Band gaps of crystals that contain indium

The band gaps given here for 10 crystals that contain indium are results of PBE0@PBE calculations run in GPAW 26.7.0. The crystal structures had been relaxed beforehand with a different method, PBEsol. The mean atomic mass is given by the composition and needs no calculation.

| crystal | mean atomic mass (u) | band gap (eV) |
|---|---|---|
| GaInB2N4 (I-4) | 33 | 4.623 |
| Al2GaInO6 (Cm) | 33 | 5.233 |
| Al3Ga2InN6 (Cm) | 35 | 3.792 |
| Al2In5N7 (C2) | 52 | 2.139 |
| AlIn3N4 (Cm) | 53 | 1.974 |
| ZrHfInTlO6 (Cm) | 68 | 4.614 |
| AlInAs2 (P-4m2) | 73 | 2.067 |
| InBiO3 (R32) | 74 | 3.523 |
| Ga5InAs6 (Cm) | 76 | 1.504 |
| AlIn3As4 (Pmm2) | 84 | 1.456 |

The largest band gap in the table belongs to Al2GaInO6, at 5.233 eV, and the smallest to AlIn3As4, at 1.456 eV. Crystals with a larger band gap tend to have a lower mean atomic mass. Compared with AlIn3N4, InBiO3 goes against the tendency. Its band gap is larger (3.523 eV against 1.974 eV), but its mean atomic mass is higher (74 u against 53 u). The tendency likewise fails for ZrHfInTlO6 and Al2In5N7. With 4.614 eV, ZrHfInTlO6 exceeds Al2In5N7 (2.139 eV) in band gap, yet the mean atomic mass of ZrHfInTlO6 (68 u) is higher than that of Al2In5N7 (52 u). GaInB2N4 and ZrHfInTlO6 have nearly the same band gap (4.623 eV and 4.614 eV) but clearly different mean atomic masses (33 u and 68 u). Averaged over the 3 crystals that contain arsenic, the band gap is 1.676 eV. The remaining crystals average 3.700 eV.